## Computed surface energy and work function of selected films that contain lead

I calculated the surface energy and work function for 11 films that contain lead with LDA, using Quantum ESPRESSO, and list the results below.

```
crystal          crystal structure    film  surface energy (J/m²)  work function (eV)
Ti3Pb(0001)               P6_3/mmc   7.0 Å                  1.760                4.44
AlCo2Pb2(10-10)              P-3m1   3.5 Å                  1.546                4.58
RhPb(10-11)                 P6/mmm   4.3 Å                  1.218                4.50
CaZrAl2Pb2(100)               I4mm   8.5 Å                  1.038                3.77
Ca2Au2Pb(100)               P4/mbm   7.8 Å                  1.007                3.50
Pb5SeS4(100)                I4/mmm   6.3 Å                  0.700                4.57
Pb2SeS(010)                   C2/m   6.3 Å                  0.695                4.46
Pb2TeSe(11-20)                R-3m   6.6 Å                  0.617                4.67
CoAuPb4(100)                  I422  10.3 Å                  0.477                4.11
GePb(11-20)                   R-3m   6.9 Å                  0.430                4.32
SnPbSb2(11-20)               P-6m2   5.1 Å                  0.395                4.61
```

Sorting by work function does not bring the surface energy into any clear order. I find the largest value of work function for Pb2TeSe(11-20), 4.67 eV, and the smallest for Ca2Au2Pb(100), 3.50 eV.